## Table of formation energy, basal-plane phonon-limited hole mobility at 300 K, heat capacity at 300 K and c-axis phonon-limited electron mobility at 300 K for crystals that contain selenium

Calculations with PBEsol in Quantum ESPRESSO 7.5 gave the formation energy, basal-plane phonon-limited hole mobility at 300 K, heat capacity at 300 K and c-axis phonon-limited electron mobility at 300 K shown here for 7 crystals that contain selenium. The mobility also draws on other calculations: HSE06 bands from VASP, and GGA electron–phonon couplings from Quantum ESPRESSO.

| crystal | structure | formation energy (eV/atom) | basal-plane phonon-limited hole mobility at 300 K (cm²/(V s)) | isobaric heat capacity at 300 K (J/(K·mol of atoms)) | c-axis phonon-limited electron mobility at 300 K (cm²/(V s)) |
|---|---|---|---|---|---|
| ZnSe | wurtzite | -0.6601 | 83.0 | 23.8 | 821 |
| BPSe4 | I-4 | -0.0800 | 241.7 | 21.5 | 74 |
| Zn2TeSe | P-4m2 | -0.5042 | 183.0 | 24.0 | 897 |
| MgSe | wurtzite | -1.2159 | 11.8 | 23.0 | 255 |
| MgZnSe2 | P3m1 | -0.9177 | 41.8 | 23.4 | 412 |
| CdSe | wurtzite | -0.5556 | 45.1 | 24.1 | 704 |
| Cd2SeS | P-4m2 | -0.5861 | 46.6 | 23.7 | 529 |

A higher c-axis phonon-limited electron mobility at 300 K mostly goes with a higher heat capacity at 300 K in this set. The tendency does not hold in every case. Compare ZnSe and CdSe: the former has the higher c-axis phonon-limited electron mobility at 300 K (821 cm²/(V s) against 704 cm²/(V s)), but its heat capacity at 300 K is lower (23.8 J/(K·mol of atoms) against 24.1 J/(K·mol of atoms)). Across the table, the heat capacity at 300 K ranges from 21.5 J/(K·mol of atoms) for BPSe4 to 24.1 J/(K·mol of atoms) for CdSe.